Here we compare minimum direct gaps for 11 crystals that contain phosphorus. The values come from calculations with HSE03, run in VASP. Structure relaxation was done separately, with r2SCAN. One column is different. The mean atomic mass comes from the formula, not from the calculations.

```
crystal            mean atomic mass (u)  minimum direct gap (eV)
InPO4 (I4_1/amd)                  34.96                     4.87
BP (wurtzite)                     20.89                     3.43
Al3In2As4P (Imm2)                 64.12                     1.69
AlInAsP (R3m)                     61.92                     1.87
PtP2 (Pa-3)                       85.68                     1.94
PdP2 (Pa-3)                       56.12                     0.95
AlGaInP3 (P3m1)                   50.74                     1.79
Al5As4P (Imm2)                    46.56                     1.94
InP (wurtzite)                    72.90                     1.27
BP (R-3m)                         20.89                     3.13
YPO4 (I4_1/amd)                   30.65                     7.73
```

At the top of the range is YPO4, with the largest minimum direct gap: 7.73 eV. At the bottom is PdP2, with 0.95 eV. Mean atomic mass and minimum direct gap tend to move in opposite directions. Where the mean atomic mass is higher, the minimum direct gap is mostly smaller. PtP2 goes against this. Its mean atomic mass is higher than that of PdP2, 85.68 u against 56.12 u. Yet its minimum direct gap is larger: 1.94 eV against 0.95 eV. The same happens with InPO4 and BP (R-3m). Here InPO4 has a higher mean atomic mass (34.96 u, compared with 20.89 u for BP (R-3m)). Its minimum direct gap, however, is larger. The values are 4.87 eV for InPO4 and 3.13 eV for BP (R-3m).